### Computed volume per atom, Debye temperature and Poisson's ratio across crystals that contain niobium

We ran PET-OMat-S calculations in UPET for 10 crystals that contain niobium. The table gives the resulting volume per atom, Debye temperature and Poisson's ratio for each of them.

| crystal | structure | volume per atom (Å³) | elastic Debye temperature (K) | Poisson's ratio |
|---|---|---|---|---|
| K6NbSbSe8 | R3 | 33.984 | 153.2 | 0.28 |
| TiNbS4 | Cmmm | 20.268 | 330.6 | 0.36 |
| Ta3NbGe4Bi2Sb2 | I4mm | 20.128 | 307.3 | 0.26 |
| ZrNbSiGe | Pmm2 | 17.735 | 314.7 | 0.36 |
| Ta3NbAsP3 | Cm | 16.385 | 422.8 | 0.27 |
| NbAl10W | P312 | 15.834 | 569.9 | 0.18 |
| Nb4Co4SiGe3 | P-43m | 15.438 | 462.4 | 0.28 |
| HfNbRu4Si4 | P4/mmm | 15.330 | 359.1 | 0.36 |
| Nb3MoN4 | P-6m2 | 10.870 | 670.8 | 0.28 |
| TiNb2N3 | P2/m | 10.598 | 554.4 | 0.34 |

Sorting by Debye temperature leaves the Poisson's ratio without a clear pattern. Of all the crystals, 3 contain silicon. Their mean Poisson's ratio is 0.33, against 0.28 for the remaining ones.